Listed below are the minimum optical phonon frequency and maximum zone-centre phonon frequency without LO shift of 9 crystals of space group Fm-3m. The values were calculated with SevenNet at the SevenNet-l3i5 level.

| crystal | min. optical phonon at Γ (cm⁻¹) | max. phonon at Γ, no LO shift (cm⁻¹) |
|---|---|---|
| GeAsO3 | −280 | 671.84 |
| HfNbF6 | 35 | 560.72 |
| TaRuSn2O6 | −140 | 815.35 |
| Mg2HfTiO6 | −300 | 926.50 |
| K3Ba | 66 | 139.10 |
| MgSn2TeO6 | −182 | 760.95 |
| Cs2LiAlH6 | −239 | 1299.57 |
| KNa2TlF6 | −119 | 486.23 |
| LaNbSn2O6 | −235 | 794.78 |

The upper end of the maximum zone-centre phonon frequency without LO shift range is occupied by Cs2LiAlH6 (1299.57 cm⁻¹) and the lower end by K3Ba (139.10 cm⁻¹). In most cases, the maximum zone-centre phonon frequency without LO shift is lower where the minimum optical phonon frequency is higher.

An exception is provided by TaRuSn2O6 and GeAsO3: TaRuSn2O6 has the higher minimum optical phonon frequency (−140 cm⁻¹ against −280 cm⁻¹), yet its maximum zone-centre phonon frequency without LO shift is higher (815.35 cm⁻¹ against 671.84 cm⁻¹). Similar minimum optical phonon frequencies are obtained for Cs2LiAlH6 and LaNbSn2O6 (−239 cm⁻¹ against −235 cm⁻¹), whereas their maximum zone-centre phonon frequencies without LO shift are clearly distinct (1299.57 cm⁻¹ against 794.78 cm⁻¹). In the table, imaginary phonon frequencies are reported as negative values. Their presence shows that the structure is not stable in the given form.